## Crystals of space group I4/mmm: density and mean nearest-neighbour distance

The density and mean nearest-neighbour distance below were calculated for 14 crystals of space group I4/mmm with SevenNet-l3i5, using SevenNet 0.13.0. Mean atomic mass is fixed by the formula and is not a result of the calculations.

| crystal | density (g/cm³) | mean nearest-neighbour distance (Å) | mean atomic mass (u) |
|---|---|---|---|
| Sc2AlInN4 | 5.3 | 2.15 | 36 |
| CaNi2Ge2 | 6.0 | 2.53 | 61 |
| Al5Sn2 | 4.4 | 2.91 | 53 |
| BaCo2As2 | 6.7 | 2.55 | 81 |
| AlCu2 | 6.7 | 2.55 | 51 |
| HfGa2Co2 | 9.9 | 2.45 | 87 |
| Sr4Fe2NiPtO12 | 6.1 | 2.11 | 45 |
| LaCo2C2 | 7.4 | 2.16 | 56 |
| Ca2SiO4 | 3.7 | 1.96 | 25 |
| CaCo2Ge2 | 6.2 | 2.49 | 61 |
| Cs2RbI3 | 3.5 | 3.81 | 122 |
| CsCuO | 4.6 | 2.25 | 71 |
| HfTi2CN2 | 8.1 | 2.14 | 52 |
| Zr2GeO6 | 6.0 | 2.18 | 39 |

The highest density belongs to HfGa2Co2 at 9.9 g/cm³, the lowest density to Cs2RbI3 at 3.5 g/cm³. There is no clear link between density and mean atomic mass here. Of the crystals, 4 contain cobalt. Their mean density is 7.6 g/cm³, against 5.4 g/cm³ for the others.